Below you'll find 19 crystals that contain oxygen with their mean nearest-neighbour distance and density. These are calculated values. The method was MACE-MPA-0+D3(BJ), run in MACE.

| crystal | mean nearest-neighbour distance (Å) | density (g/cm³) |
|---|---|---|
| ZrHfO4 (I4_1/amd) | 2.20 | 8.404 |
| Y2Hf2O7 (Fd-3m) | 2.12 | 7.492 |
| LaLuAl2O6 (I-42m) | 1.99 | 7.429 |
| ZrAl2PbO6 (R32) | 1.99 | 6.991 |
| Ce2ZrO6 (P-3m1) | 2.27 | 6.835 |
| Ba2LaRuO6 (P-1) | 2.17 | 6.407 |
| LaTaO4 (C2/m) | 2.01 | 6.356 |
| Sr2HfTiO6 (Amm2) | 2.08 | 6.279 |
| Ba6Na2BiAsO12 (R-3) | 2.23 | 6.080 |
| BaMnO3 (R-3m) | 2.12 | 5.929 |
| ScAlGaInO6 (R3) | 1.95 | 5.553 |
| Cd3S3O10 (P2_1) | 1.67 | 4.511 |
| SrCaTi2O6 (P4mm) | 2.05 | 4.479 |
| Y2Si2O7 (C2/m) | 1.75 | 3.952 |
| MgZn2O3 (Ama2) | 1.98 | 3.789 |
| GeO2 (P6_322) | 1.75 | 3.243 |
| AlClO (Pmmn) | 2.02 | 2.803 |
| Al4CO4 (Cmc2_1) | 1.80 | 2.751 |
| RbBH8O7 (P-1) | 1.19 | 2.064 |

Crystals with a higher density mostly have a larger mean nearest-neighbour distance as well. It is a tendency, not a strict rule. LaLuAl2O6 and Ba6Na2BiAsO12 go against this. LaLuAl2O6 has the higher density, 7.429 g/cm³ against 6.080 g/cm³. Yet its mean nearest-neighbour distance is smaller, 1.99 Å against 2.23 Å.

The 3 crystals that contain zirconium have a mean density of 7.410 g/cm³. The others average 4.945 g/cm³. The highest density belongs to ZrHfO4, with 8.404 g/cm³. The lowest belongs to RbBH8O7, with 2.064 g/cm³.